### Computed values of volume per atom, minimum direct gap and effective electron mass for crystals of four elements

The following table gives 12 crystals of four elements together with their volume per atom, minimum direct gap and effective electron mass, as obtained from r2SCAN calculations run in VASP.

```
crystal	volume per atom (Å³)	minimum direct gap (eV)	electron mass (mₑ)
Ba2SrSO6 (Fm-3m)	13.724	4.2	0.5
ScAlIn2O6 (P-6m2)	11.925	3.1	0.3
ZnSn2PbO6 (R3)	12.630	2.4	0.4
YAlGaN3 (Imm2)	10.957	2.0	0.2
YScIn2N4 (R3m)	12.854	1.8	0.4
Zr2InAgO6 (I-42m)	12.925	1.7	0.3
ScInCu2O4 (C2/m)	13.331	1.6	0.5
Cd4SiSnO8 (F-43m)	12.920	1.1	0.2
AlGaAg2Te4 (I-4)	30.668	1.1	0.1
NaSrIn3P4 (P-43m)	27.685	0.6	0.1
SnPb4Te3S2 (R-3m)	30.892	0.6	0.2
MgCu2GeSe4 (I-4)	22.619	0.5	0.1
```

At one end of the range is Ba2SrSO6, whose minimum direct gap is largest in the table at 4.2 eV, and at the other end is MgCu2GeSe4, whose minimum direct gap is smallest, at 0.5 eV. A larger effective electron mass and a larger minimum direct gap tend to go together in these crystals, even if not every crystal fits the pattern.

ScInCu2O4 and ScAlIn2O6 are an example that does not fit. Although the effective electron mass of ScInCu2O4 is larger (0.5 mₑ, versus 0.3 mₑ for ScAlIn2O6), its minimum direct gap is smaller (1.6 eV, versus 3.1 eV). Zr2InAgO6 and YAlGaN3 likewise do not follow this pattern. With 0.3 mₑ, Zr2InAgO6 has a larger effective electron mass than YAlGaN3, which has 0.2 mₑ, but the minimum direct gap of Zr2InAgO6 (1.7 eV) is smaller than that of YAlGaN3 (2.0 eV). Taking the mean minimum direct gap of the 6 crystals that contain oxygen gives 2.4 eV, and the same mean for all the others gives 1.1 eV.